## Calculated volume per atom and density of crystals that contain gold

For 11 crystals that contain gold, the volume per atom and density were calculated in GPAW with PBEsol. The results are tabulated here. The mean atomic mass is not a calculated result. It follows from the formula.

```json
[
  {"crystal": "AuS", "structure": "wurtzite", "volume per atom (Å³)": 21.65, "mean atomic mass (u)": 114.52, "density (g/cm³)": 8.784},
  {"crystal": "In3Au2Bi", "structure": "R3m", "volume per atom (Å³)": 24.58, "mean atomic mass (u)": 157.90, "density (g/cm³)": 10.668},
  {"crystal": "InAgAu4", "structure": "R3", "volume per atom (Å³)": 17.65, "mean atomic mass (u)": 168.43, "density (g/cm³)": 15.849},
  {"crystal": "Li2AuCl3", "structure": "P-3m1", "volume per atom (Å³)": 17.98, "mean atomic mass (u)": 52.87, "density (g/cm³)": 4.882},
  {"crystal": "InAu2Pd", "structure": "P4/mmm", "volume per atom (Å³)": 17.13, "mean atomic mass (u)": 153.79, "density (g/cm³)": 14.911},
  {"crystal": "Rb2CuAuO4", "structure": "Amm2", "volume per atom (Å³)": 20.62, "mean atomic mass (u)": 61.93, "density (g/cm³)": 4.987},
  {"crystal": "GaAu", "structure": "C2", "volume per atom (Å³)": 18.51, "mean atomic mass (u)": 133.35, "density (g/cm³)": 11.965},
  {"crystal": "MgAu2SnS4", "structure": "I-4", "volume per atom (Å³)": 23.09, "mean atomic mass (u)": 83.15, "density (g/cm³)": 5.979},
  {"crystal": "Cu2AuSn", "structure": "Ama2", "volume per atom (Å³)": 15.75, "mean atomic mass (u)": 110.69, "density (g/cm³)": 11.667},
  {"crystal": "Rb2GaAuCl6", "structure": "Fm-3m", "volume per atom (Å³)": 25.53, "mean atomic mass (u)": 65.03, "density (g/cm³)": 4.229},
  {"crystal": "LiAlAuPb", "structure": "F-43m", "volume per atom (Å³)": 20.00, "mean atomic mass (u)": 109.52, "density (g/cm³)": 9.093}
]
```

Where the density is higher, the mean atomic mass is usually higher too. Compare GaAu and In3Au2Bi: density 11.965 g/cm³ against 10.668 g/cm³, mean atomic mass 133.35 u against 157.90 u. Despite the higher density, GaAu has the lower mean atomic mass. Volume per atom 24.58 Å³ for In3Au2Bi, 18.51 Å³ for GaAu. This difference accounts for the lower density of In3Au2Bi, whose atoms are heavier. Whether each crystal can actually be made is not settled by these calculations. Some are known only on paper.